For 9 point defects in crystals that contain nitrogen we calculated the change in volume per atom and distance to the site's neighbours with GFN1-xTB in tblite 0.8.0, and the results are gathered in the table below.

```
crystal   crystal structure                                                             defect  change in volume (%)  mean distance to neighbours (Å)
Ti3CN2                 C2/m                                         As-doped, cell of 36 atoms                   2.6                             2.39
Ti2N               I4_1/amd                                          B-doped, cell of 30 atoms                   1.2                             2.17
Ti3VC2N2                R3m                                                            12.5% S                   2.3                             2.24
GaInN2                P-4m2  Ge-doped, −2% biaxial strain in the (001) plane, cell of 32 atoms                   0.0                             1.93
BN              zinc blende                                          F-doped, cell of 32 atoms                   4.4                             1.82
HfTi4N5                R-3m                                                            6.67% C                   0.7                             2.10
Ti4CN3                 R-3m                                         Cl-doped, cell of 32 atoms                   3.2                             2.33
Ti2CN                  Pmm2                                                              25% O                  -0.3                             2.21
TiN               rock salt                                                           12.5% Sc                   0.3                             2.13
```

Looking at the change in volume per atom, the values span from -0.3 % for Ti2CN with 25% O to 4.4 % for F-doped BN. In this table the change in volume per atom and the distance to the site's neighbours show no clear relation to each other.